For 10 films that contain iodine, the band gap, ionisation energy and surface energy were computed with PBE. The program used was VASP. The table summarises the results.

| crystal | crystal structure | film | band gap (eV) | ionisation energy (eV) | surface energy (J/m²) |
|---|---|---|---|---|---|
| RbKIBr(110) | P4/mmm | 10.6 Å | 3.997 | 5.7 | 0.09 |
| RbNaICl(110) | P4mm | 12.9 Å | 3.852 | 5.7 | 0.09 |
| Sr2IBrCl2(11-20) | R3m | 9.6 Å | 3.757 | 6.6 | 0.16 |
| CsRbICl(11-20) | R3m | 5.1 Å | 3.746 | 5.3 | 0.12 |
| CsTlICl(110) | P4mm | 14.1 Å | 3.044 | 5.0 | 0.07 |
| TlI(001) | rock salt | 14.2 Å | 2.512 | 5.4 | 0.06 |
| CsI3(001) | Pnma | 5.2 Å | 2.095 | 6.1 | 0.05 |
| CuI(10-10) | wurtzite | 14.9 Å | 1.361 | 4.7 | 0.08 |
| Cs2PdI2F4(100) | C2/m | 4.4 Å | 0.807 | 5.3 | 0.12 |
| Ba6SiGeI4(010) | Fdd2 | 3.6 Å | 0.514 | 2.6 | 0.29 |

The surface energy ranges from 0.05 J/m² for CsI3(001) to 0.29 J/m² for Ba6SiGeI4(010). If we compare ionisation energy and surface energy, no consistent pattern emerges in this set.